Here I collect 6 point defects in crystals that contain arsenic together with their gap between filled and empty levels and substitution energy. All values come from my own r2SCAN+D3(BJ) calculations in VASP.

| crystal | crystal structure | defect | gap between filled and empty levels (eV) | substitution energy (eV) |
|---|---|---|---|---|
| As2Te3 | C2/m | Al-doped, cell of 30 atoms | 0.62 | −0.78 |
| As2S3 | P2_1/c | Bi-doped, cell of 40 atoms | 2.00 | −0.29 |
| Sb2AsS2 | C2/m | Pb-doped, cell of 30 atoms | 0.00 | 0.92 |
| Bi4As2Se3 | P-3m1 | Sn-doped, cell of 36 atoms | 0.00 | 1.26 |
| SbAs3Te6 | P2_1/m | S-doped, cell of 40 atoms | 0.00 | 1.31 |
| AsPO4 | Pnma | Ge-doped, cell of 48 atoms | 0.87 | 4.73 |

A plot of substitution energy against gap between filled and empty levels for these crystals would show no clear trend. The defects are neutral, and their energies are for atoms exchanged with the pure elements.